**Computed values: minimum optical phonon frequency, density and maximum zone-centre phonon frequency without LO shift of crystals of space group Pmn2_1 that contain germanium**

The table lists 9 crystals of space group Pmn2_1 that contain germanium with their minimum optical phonon frequency, density and maximum zone-centre phonon frequency without LO shift. All values were calculated with SevenNet-l3i5 in SevenNet.

\begin{tabular}{lrrr}
\hline
crystal & min. optical phonon at Γ (cm⁻¹) & density (g/cm³) & max. phonon at Γ, no LO shift (cm⁻¹) \\
\hline
ZrGeO4 & 101.0 & 5.47 & 751 \\
Si3Ge & 107.8 & 3.07 & 444 \\
Ir2SiGe & 71.1 & 13.39 & 389 \\
Ti2Ni2SiGe & 111.2 & 6.37 & 366 \\
NiPdSiGe & 77.8 & 7.67 & 364 \\
PdPtSiGe & 34.2 & 10.38 & 359 \\
Pd2SiGe & 62.1 & 8.17 & 325 \\
NiIrSiGe & 76.7 & 10.31 & 309 \\
NiRuGe2 & 94.4 & 8.74 & 265 \\
\hline
\end{tabular}

Crystals with a higher minimum optical phonon frequency tend to have a lower density. The rule is not strict. NiIrSiGe is an exception. Its minimum optical phonon frequency is higher than that of Pd2SiGe (76.7 cm⁻¹ against 62.1 cm⁻¹). Yet its density is higher: 10.31 g/cm³ against 8.17 g/cm³. Not all of these crystals are known to be makeable. Some exist only on paper, and these calculations do not settle the matter.